Below are 17 crystals that contain arsenic with their Debye temperature and formation energy, calculated with SevenNet-0 using SevenNet.

```
crystal          structure  elastic Debye temperature (K)  formation energy (eV/atom)
AlInBiAs                Pm                            158                       −0.12
ZnGeAs2                R3m                            167                       −0.13
ZnSnSbAs        I2_12_12_1                            168                       −0.13
Mg2CuAgAs2           P-4m2                            186                       −0.30
NiGeAs        half-Heusler                            203                       −0.21
AlInSbAs              P3m1                            206                       −0.22
GaIn4As4P             Imm2                            218                       −0.24
AlGa3In2As6           P3m1                            231                       −0.31
Sn4As3P              Pm-3m                            239                       −0.06
Ga5Sb2AsP2              Cm                            242                       −0.26
AlIn2As2P            I-4m2                            263                       −0.32
Ga5As4P               Imm2                            280                       −0.36
Al4BSb2As3            Imm2                            305                       −0.18
Ta2V2Si4AsP3          I4mm                            322                       −0.52
SiSbAsO7              P6_3                            372                       −1.54
Al4AsP3               R-3m                            534                       −0.39
Al4AsP3              Pm-3m                            535                       −0.37
```

On the whole, the Debye temperature drops as the formation energy rises, though not in every case. Sn4As3P and Mg2CuAgAs2 go against this. Sn4As3P has the higher formation energy (−0.06 eV/atom against −0.30 eV/atom), yet its Debye temperature is higher (239 K against 186 K). The range of Debye temperature runs from 158 K for AlInBiAs up to 535 K for Al4AsP3 (Pm-3m).